Calculated change in volume per atom and density of states near the Fermi level of antimony-doped crystals that contain carbon

For 17 antimony-doped crystals that contain carbon, we collect here the change in volume per atom and density of states near the Fermi level as calculated with PBEsol using VASP 6.6.1.

<table>
<tr><th>crystal</th><th>crystal structure</th><th>defect</th><th>change in volume (%)</th><th>DOS within 0.4 eV of the Fermi level (states/eV per atom)</th></tr>
<tr><td>In2TeC</td><td>R3m</td><td>Sb-doped, cell of 28 atoms</td><td>−0.7</td><td>0.13</td></tr>
<tr><td>Hf2SnC</td><td>P6_3/mmc</td><td>Sb-doped, cell of 32 atoms</td><td>−0.1</td><td>0.35</td></tr>
<tr><td>La3AlC</td><td>Pm-3m</td><td>Sb-doped, cell of 40 atoms</td><td>0.0</td><td>0.73</td></tr>
<tr><td>NbSiC2</td><td>P3m1</td><td>Sb-doped, cell of 32 atoms</td><td>1.0</td><td>0.36</td></tr>
<tr><td>Si4Ge3C</td><td>R3m</td><td>Sb-doped, +3% biaxial strain in the (111) plane, cell of 32 atoms</td><td>1.0</td><td>0.15</td></tr>
<tr><td>In2Fe2SeC</td><td>P4mm</td><td>Sb-doped, cell of 24 atoms</td><td>1.1</td><td>0.64</td></tr>
<tr><td>Si4GeC</td><td>Pm</td><td>Sb-doped, cell of 36 atoms</td><td>1.2</td><td>0.22</td></tr>
<tr><td>TaNb3C4</td><td>P-6m2</td><td>Sb-doped, cell of 32 atoms</td><td>1.2</td><td>0.35</td></tr>
<tr><td>MoSiC2</td><td>P3m1</td><td>Sb-doped, cell of 48 atoms</td><td>1.6</td><td>0.41</td></tr>
<tr><td>Si7C</td><td>R3</td><td>Sb-doped, cell of 32 atoms</td><td>2.1</td><td>0.22</td></tr>
<tr><td>TaNb2C3</td><td>P-3m1</td><td>Sb-doped, cell of 24 atoms</td><td>2.1</td><td>0.31</td></tr>
<tr><td>SiGe2C</td><td>P3m1</td><td>Sb-doped, cell of 36 atoms</td><td>2.2</td><td>0.19</td></tr>
<tr><td>WSiC2</td><td>P6_3mc</td><td>Sb-doped, cell of 32 atoms</td><td>2.5</td><td>0.38</td></tr>
<tr><td>Si3GeC2</td><td>I-4m2</td><td>Sb-doped, cell of 30 atoms</td><td>3.6</td><td>0.24</td></tr>
<tr><td>TaSi3Ge2C2</td><td>Cm</td><td>Sb-doped, cell of 24 atoms</td><td>4.9</td><td>0.21</td></tr>
<tr><td>FeSe3C</td><td>R-3c</td><td>Sb-doped, cell of 30 atoms</td><td>5.0</td><td>0.59</td></tr>
<tr><td>Si3C</td><td>R3m</td><td>Sb-doped, cell of 28 atoms</td><td>10.3</td><td>0.20</td></tr>
</table>

No obvious connection between the change in volume per atom and the density of states near the Fermi level emerges from these values. Among these crystals, Sb-doped Si3C has the largest change in volume per atom at 10.3 %, while Sb-doped In2TeC has the smallest at −0.7 %.